We calculated the change in volume per atom and distance to the site's neighbours of 9 point defects in crystals that contain sulfur with SevenNet-0, using SevenNet. The results are given in the table.

```
crystal,crystal structure,defect,change in volume (%),mean distance to neighbours (Å)
Cd3Hg3SeS5,P3m1,20% Bi,4.76,2.93
Na2LiSc3S6,P2/m,"Sb-doped, cell of 24 atoms",3.36,2.80
ZnS,P6_3mc,"Sb-doped, cell of 36 atoms",2.52,2.69
Co9S8,Fm-3m,"Cu-doped, cell of 34 atoms",2.33,2.44
MgZn4Se4S,R3m,"Te-doped, cell of 30 atoms",1.47,2.69
Zn3SeS2,P3m1,"As-doped, cell of 24 atoms",1.35,2.41
MgCdS2,P3m1,"P-doped, cell of 36 atoms",0.54,2.50
Li2Mg3As2S,P4/mmm,"Ge-doped, cell of 32 atoms",-0.07,2.78
In2CS,P3m1,"Si-doped, +1% biaxial strain in the (0001) plane, cell of 36 atoms",-0.93,1.87
```

Of all entries, Cd3Hg3SeS5 with 20% Bi has the largest distance to the site's neighbours (2.93 Å). Si-doped In2CS has the smallest (1.87 Å). There is a tendency for the change in volume per atom to increase with the distance to the site's neighbours. Ge-doped Li2Mg3As2S and Cu-doped Co9S8 go against this tendency. The distance to the site's neighbours of Ge-doped Li2Mg3As2S is larger (2.78 Å against 2.44 Å), yet its change in volume per atom is smaller (−0.07 % against 2.33 %). Although Sb-doped Na2LiSc3S6 and Ge-doped Li2Mg3As2S have similar distances to the site's neighbours, 2.80 Å and 2.78 Å, their changes in volume per atom of 3.36 % and −0.07 % are clearly different.